Exercise: formation energy and mean nearest-neighbour distance for a set of crystals that contain bismuth

The table below listed the formation energy and mean nearest-neighbour distance of 14 crystals that contain bismuth, all calculated with MACE-MPA-0 in MACE.

<table>
<tr><th>crystal</th><th>formation energy (eV/atom)</th><th>mean nearest-neighbour distance (Å)</th></tr>
<tr><td>BaSrInBiSe6 (F-43m)</td><td>-0.73</td><td>2.910</td></tr>
<tr><td>Sr2BiSb2P (Imma)</td><td>-0.55</td><td>2.820</td></tr>
<tr><td>Al4GaBiAs4 (R3m)</td><td>-0.34</td><td>2.494</td></tr>
<tr><td>NbPb2BiO6 (P4/mmm)</td><td>-1.59</td><td>2.245</td></tr>
<tr><td>Bi4Se4ICl3 (Pm)</td><td>-0.68</td><td>2.857</td></tr>
<tr><td>Sc3Ge2BiTe4Se4 (Pmm2)</td><td>-0.79</td><td>2.769</td></tr>
<tr><td>Ca2TaBiO6 (Amm2)</td><td>-2.62</td><td>2.020</td></tr>
<tr><td>Sc2BiIO4 (P4/mmm)</td><td>-2.46</td><td>2.215</td></tr>
<tr><td>Zn4Bi2O (I4/mmm)</td><td>-0.22</td><td>2.333</td></tr>
<tr><td>SnBi2Te2S2 (I-4m2)</td><td>-0.15</td><td>2.934</td></tr>
<tr><td>LaGa2BiO6 (R32)</td><td>-2.21</td><td>2.083</td></tr>
<tr><td>AlBiO3 (I4/mcm)</td><td>-2.20</td><td>2.037</td></tr>
<tr><td>Sr4Bi3Sb4P (I4mm)</td><td>-0.50</td><td>2.934</td></tr>
<tr><td>Li6BiSbO8 (P2)</td><td>-1.84</td><td>2.058</td></tr>
</table>

When the crystals were compared by formation energy and by mean nearest-neighbour distance, a higher formation energy was mostly matched by a larger mean nearest-neighbour distance. Comparing Zn4Bi2O with BaSrInBiSe6 gave a counterexample. The formation energy of Zn4Bi2O, -0.22 eV/atom, was higher than that of BaSrInBiSe6, -0.73 eV/atom, whereas its mean nearest-neighbour distance, 2.333 Å, was smaller than the 2.910 Å found for BaSrInBiSe6. Averaged over the 7 crystals that contain oxygen, the formation energy was -1.88 eV/atom. The remaining crystals averaged -0.53 eV/atom.